## Outward shift of the neighbours and maximum shift of a host atom for a set of phosphorus vacancies

This table covers 11 phosphorus vacancies. The outward shift of the neighbours and maximum shift of a host atom shown for each were calculated with PBEsol, with VASP as the code.

| crystal | crystal structure | defect | mean outward shift of neighbours (Å) | max. shift of a host atom (Å) |
|---|---|---|---|---|
| Al5As4P | R3m | P vacancy, cell of 39 atoms | -0.18 | 0.6 |
| AlGa2AsP2 | P3m1 | P vacancy (next to 1 Al and 3 Ga), cell of 23 atoms | -0.16 | 0.5 |
| Cu3PSe4 | Pmn2_1 | P vacancy, cell of 31 atoms | -0.17 | 0.3 |
| TaNb3P4 | Cm | P vacancy (site 1 of 4), cell of 23 atoms | 0.01 | 0.0 |
| Ga8Sb2As3P3 | Pm | P vacancy (site 3 of 3), cell of 31 atoms | -0.19 | 0.6 |
| Cd2PI | P3m1 | P vacancy, cell of 35 atoms | -0.37 | 2.5 |
| Ga2PN | P3m1 | P vacancy (site 1 of 2), cell of 31 atoms | -0.14 | 0.5 |
| Ga4In2AsP5 | Pm | P vacancy (site 5 of 5), cell of 23 atoms | -0.15 | 0.4 |
| Ga4InP5 | R3m | P vacancy (site 3 of 5), cell of 29 atoms | -0.21 | 0.4 |
| GaAlP2 | Cm | P vacancy (site 2 of 4), cell of 31 atoms | -0.24 | 0.3 |
| Al2InAuP4 | Pmm2 | P vacancy (next to 2 Al and 2 Au), cell of 31 atoms | 0.59 | 0.7 |

For the outward shift of the neighbours, the range runs from -0.37 Å for the P vacancy in Cd2PI up to 0.59 Å for the P vacancy in Al2InAuP4. In this table there is no clear relation between the outward shift of the neighbours and the maximum shift of a host atom. If we take only the 3 crystals that contain indium, the mean outward shift of the neighbours is 0.08 Å. For the rest it is -0.18 Å.